Computed distance to the site's neighbours and substitution energy of selected point defects in crystals that contain selenium

For 12 point defects in crystals that contain selenium, the distance to the site's neighbours and substitution energy were calculated with PET-MAD-S 1.6, using UPET 0.3.1, and are summarised in the table.

| crystal | crystal structure | defect | mean distance to neighbours (Å) | substitution energy (eV) |
|---|---|---|---|---|
| Se | Pbam | S-doped, cell of 32 atoms | 2.191 | 0.4 |
| Na2Ge2Se5 | Cmcm | P-doped, cell of 36 atoms | 2.207 | 2.4 |
| ZnHgSeS | Pmm2 | Al-doped, cell of 32 atoms | 2.368 | -1.8 |
| HgCdSe2 | P3m1 | Al-doped, cell of 36 atoms | 2.448 | -0.7 |
| SnPbSeS | R3m | Al-doped, cell of 28 atoms | 2.585 | -0.7 |
| OsSe2 | Pa-3 | Br-doped, cell of 24 atoms | 2.615 | 1.2 |
| Zn4Hg2Te3Se3 | P3m1 | Bi-doped, cell of 36 atoms | 2.661 | 1.7 |
| ZrSnSe4 | – | Sb-doped, sheet, cell of 36 atoms | 2.721 | 0.6 |
| TiPtTeSe3 | – | I-doped, sheet, cell of 36 atoms | 2.915 | -0.1 |
| Pb2SeS | Pmmn | As-doped, cell of 32 atoms | 2.998 | 1.4 |
| ScInSe2 | R3m | Sb-doped, cell of 52 atoms | 3.033 | 2.0 |
| Cd3HgSe2S2 | Pmm2 | I-doped, cell of 32 atoms | 3.037 | 0.1 |

The substitution energy and the distance to the site's neighbours do not appear to be related in any clear way here. The 4 crystals that contain sulfur have a mean substitution energy of -0.2 eV, the others one of 0.9 eV. For P-doped Na2Ge2Se5, a substitution energy of 2.4 eV is obtained, the highest in the table. The lowest, -1.8 eV, is obtained for Al-doped ZnHgSeS. Only neutral defects are considered. Atoms are taken to be exchanged with the pure elements.